The table below lists the band gaps of 6 crystals of two elements, as calculated with r2SCAN+SOC in VASP. The crystal structures had been relaxed beforehand with PBE+D3(BJ). Unlike the other quantities, the mean atomic mass is not calculated but derived from the chemical formula.

```
crystal  structure  mean atomic mass (u)  band gap (eV)
MgCl2    CdI2 type                 31.74            6.4
MgBr2    CdI2 type                 61.37            5.1
HfS2     CdI2 type                 80.87            1.2
HfS2      P6_3/mmc                 80.87            0.2
MgI2     CdI2 type                 92.70            3.8
HfSe2    CdI2 type                112.14            0.4
```

A higher mean atomic mass is, for the most part, accompanied by a smaller band gap. MgI2 departs from this trend. Its mean atomic mass is higher than that of HfS2 (P6_3/mmc) (92.70 u against 80.87 u), yet its band gap is larger (3.8 eV against 0.2 eV). The band gap is largest for MgCl2, at 6.4 eV, and smallest for HfS2 (P6_3/mmc), at 0.2 eV. Separating out the 3 crystals that contain magnesium gives a mean band gap of 5.1 eV for this group and 0.6 eV for the others. A regular decrease in the band gap is seen when a single element is replaced by heavier members of its group: MgCl2 6.4 eV, MgBr2 5.1 eV, MgI2 3.8 eV.